This table covers 10 silicon vacancies in crystals that contain silicon. It shows outward shift of the neighbours, defect formation energy and maximum shift of a host atom. Each value is a MACE-MPA-0 result from MACE 0.3.16.

```
crystal     crystal structure                                                                 defect  mean outward shift of neighbours (Å)  defect formation energy (eV)  max. shift of a host atom (Å)
Si3GeO8                  P2/m                             Si vacancy (site 2 of 2), cell of 47 atoms                                 0.141                          13.2                          0.174
ScTaSi2O8               I-4m2                             Si vacancy (site 1 of 2), cell of 35 atoms                                -0.277                          11.8                          0.739
Si                   P6_3/mmc                                           Si vacancy, cell of 35 atoms                                -0.244                           2.7                          0.274
Si13Ge                    R3m                            Si vacancy (site 3 of 13), cell of 41 atoms                                -0.300                           2.7                          0.529
Si3Ge                     R3m                   Si vacancy (next to 1 Ge and 3 Si), cell of 27 atoms                                -0.243                           2.5                          0.344
WMoSi4                   Cmmm              Si vacancy (next to 3 Mo, 5 Si and 2 W), cell of 35 atoms                                -0.006                           2.1                          0.103
ThLaPt4Si4               Cmmm                             Si vacancy (site 2 of 2), cell of 29 atoms                                 0.003                           1.9                          0.081
SiGe3                    C2/m  Si vacancy, +1% biaxial strain in the (11-20) plane, cell of 31 atoms                                -0.250                           1.9                          0.407
ZrTaNb2Si8               C222             Si vacancy (next to 3 Nb, 9 Si and 2 Zr), cell of 35 atoms                                -0.023                           1.6                          0.161
NiSi                    P2_13                                           Si vacancy, cell of 31 atoms                                 0.056                           0.0                          0.124
```

- Compare the two ends. The Si vacancy in Si3GeO8 shows the largest outward shift of the neighbours, 0.141 Å. The Si vacancy in Si13Ge shows the smallest outward shift of the neighbours, -0.300 Å.
- Outward shift of the neighbours and maximum shift of a host atom tend to move in opposite directions. Where the outward shift of the neighbours is larger, the maximum shift of a host atom is mostly smaller.
- Take the Si vacancy in Si3GeO8 and the Si vacancy in WMoSi4. The Si vacancy in Si3GeO8 has the larger outward shift of the neighbours, 0.141 Å against -0.006 Å. But its maximum shift of a host atom is larger, 0.174 Å against 0.103 Å.

The defects are neutral. Their energies are for atoms exchanged with the pure elements.